## Mean nearest-neighbour distance and formation energy of crystals that contain phosphorus

Given below are mean nearest-neighbour distance and formation energy of 10 crystals that contain phosphorus, as calculated with LDA using CP2K. Mean atomic masses are taken from the formulas, not from the calculations.

```
crystal       structure  mean nearest-neighbour distance (Å)  mean atomic mass (u)  formation energy (eV/atom)
GaIn2P3           I-4m2                               2.4441                    65                       -0.27
AlGaIn2P4         P-42m                               2.4017                    56                       -0.36
MgGeAsP      I2_12_12_1                               2.3954                    51                       -0.26
AlGa2InAsP3          Cm                               2.3708                    56                       -0.39
AlGaAsP             R3m                               2.3690                    51                       -0.46
MgCuPCl             R3m                               2.3617                    39                       -0.67
Ga3InP4             R3m                               2.3566                    56                       -0.35
Al2InBP4           P3m1                               2.2338                    38                       -0.22
AlBP2              Pmma                               1.9491                    25                        0.16
Al3B3PN5             Cm                               1.5925                    18                       -0.86
```

A higher mean atomic mass mostly goes with a larger mean nearest-neighbour distance here. The trend is not followed by Ga3InP4 and MgGeAsP. The mean atomic mass of Ga3InP4 is higher (56 u, against 51 u for MgGeAsP), while the mean nearest-neighbour distance of Ga3InP4, at 2.3566 Å, is smaller than the 2.3954 Å of MgGeAsP. The largest mean nearest-neighbour distance is found for GaIn2P3 (2.4441 Å), the smallest for Al3B3PN5 (1.5925 Å).